Table of nitrogen vacancies with their outward shift of the neighbours, maximum shift of a host atom and defect formation energy

The following table collects calculated outward shift of the neighbours, maximum shift of a host atom and defect formation energy for 8 nitrogen vacancies. We obtain them with PBE in VASP 6.6.1.

| crystal | crystal structure | defect | mean outward shift of neighbours (Å) | max. shift of a host atom (Å) | defect formation energy (eV) |
|---|---|---|---|---|---|
| ScGaN2 | R-3m | N vacancy, cell of 27 atoms | 0.05 | 0.064 | 3.06 |
| Si4GeSnN8 | Pm | N vacancy (site 7 of 8), cell of 27 atoms | 0.03 | 0.185 | 1.46 |
| ScAl2InN4 | Pm | N vacancy (next to 1 Al, 2 In and 1 Sc), cell of 31 atoms | 0.01 | 0.432 | 2.45 |
| GaIn5N6 | P3m1 | N vacancy (site 3 of 6), cell of 35 atoms | −0.07 | 0.091 | 1.27 |
| Sc3InN4 | Pmmm | N vacancy (site 3 of 3), cell of 31 atoms | 0.03 | 0.152 | 2.14 |
| HfTiCN | R3m | N vacancy, cell of 27 atoms | 0.07 | 0.111 | 2.65 |
| In2PN | R3m | N vacancy, cell of 27 atoms | 0.07 | 0.611 | 0.24 |
| Hf3TiN4 | Pm-3m | N vacancy (next to 4 Hf and 2 Ti), cell of 31 atoms | 0.03 | 0.030 | 3.06 |

- The mean defect formation energy is 1.53 eV among the 4 crystals that contain indium, compared with 2.56 eV among the others.
- The maximum shift of a host atom and the defect formation energy tend to move in opposite directions: a larger maximum shift of a host atom usually comes with a lower defect formation energy.
- The N vacancy in ScAl2InN4 runs against this tendency: its maximum shift of a host atom is larger than that of the N vacancy in GaIn5N6 (0.432 Å against 0.091 Å), yet its defect formation energy is higher (2.45 eV against 1.27 eV).

All defects here carry no charge, and their energies assume that atoms are exchanged with the pure elements.